## Computed density of states near the Fermi level and defect formation energy for sulfur vacancies

We used VASP with PBE+D3(BJ) to calculate the density of states near the Fermi level and defect formation energy of 7 sulfur vacancies. The table shows the values.

| crystal | crystal structure | defect | DOS within 0.4 eV of the Fermi level (states/eV per atom) | defect formation energy (eV) |
|---|---|---|---|---|
| TaNbS4 | P6_3/mmc | S vacancy (next to 3 Ta), cell of 35 atoms | 0.5 | 3.22 |
| NbWS4 | P-6m2 | S vacancy (next to 3 W), cell of 23 atoms | 0.4 | 3.78 |
| ReMoSn2S8 | P3m1 | S vacancy (site 7 of 8), cell of 35 atoms | 0.3 | 1.16 |
| TaWS4 | P-3m1 | S vacancy (site 1 of 4), cell of 35 atoms | 0.3 | 3.21 |
| PtSeS | C2/m | S vacancy, cell of 35 atoms | 0.3 | 2.35 |
| TaNbW2S8 | Imm2 | S vacancy (site 2 of 4), cell of 23 atoms | 0.3 | 2.95 |
| NbWMo2S8 | Pmm2 | S vacancy (site 4 of 4), cell of 23 atoms | 0.2 | 3.30 |

The S vacancy in NbWS4 has the highest defect formation energy, at 3.78 eV, and the S vacancy in ReMoSn2S8 the lowest, at 1.16 eV. In this set, the defect formation energy does not follow the density of states near the Fermi level in any clear way. Crystals that contain niobium (4 of them) have a mean defect formation energy of 3.31 eV, compared with 2.24 eV for the others. Each defect is neutral, and its energy is for atoms exchanged with the pure elements.